For 10 films with (100) faces, the maximum atomic spin moment and surface energy were calculated with PBE using VASP, and the results are collected in the table below.

```
crystal        crystal structure    film  max. spin moment of an atom (μB)  surface energy (J/m²)
La2NiS4(100)              I4/mmm  11.7 Å                             0.733                  0.428
Co2Si(100)                  Pnma   4.9 Å                             1.491                  2.111
CoCu(100)                   C2/m  16.4 Å                             1.683                  1.681
YFe2B2(100)               I4/mmm   3.6 Å                             1.992                  2.183
MnCoB2(100)               Pmn2_1   4.5 Å                             2.778                  3.010
Fe2CoNi3(100)                 C2   4.1 Å                             2.837                  1.990
FeCo(100)                   Cmmm   7.1 Å                             2.959                  2.490
NdFeSi(100)               P4/nmm   4.1 Å                             3.249                  1.415
MnCdTe2(100)              Pmn2_1   4.6 Å                             4.307                  0.212
GdPd2P2(100)              I4/mmm   4.1 Å                             6.720                  1.110
```

No clear trend links the surface energy to the maximum atomic spin moment across this set. The mean surface energy is 2.256 J/m² among the 5 crystals that contain cobalt and 1.070 J/m² among the rest. At 3.010 J/m², the surface energy of MnCoB2(100) is the highest in the set. At the other end, MnCdTe2(100) has a surface energy of 0.212 J/m².